### Crystals of space group P4/mmm: density and mean nearest-neighbour distance

Calculations with PBE in VASP gave the density and mean nearest-neighbour distance of 10 crystals of space group P4/mmm, which are collected in the table.

| crystal | density (g/cm³) | mean nearest-neighbour distance (Å) |
|---|---|---|
| GaAuTeSe | 8.530 | 2.8281 |
| K2PdCl4 | 2.510 | 2.6046 |
| Fe8Co7Ni | 8.270 | 2.4614 |
| Sr2HfMnO6 | 6.515 | 2.1126 |
| TiAg2MoO6 | 6.309 | 2.0618 |
| GeAs | 6.078 | 2.7022 |
| TlH2F | 5.501 | 2.0167 |
| Ni2IrRuSi8 | 6.115 | 2.3838 |
| ZnSnTe2 | 6.886 | 3.2317 |
| Ca2SO | 2.774 | 2.6763 |

No clear connection between the mean nearest-neighbour distance and the density is apparent in these data. Among these crystals the mean nearest-neighbour distance is largest for ZnSnTe2 (3.2317 Å) and smallest for TlH2F (2.0167 Å).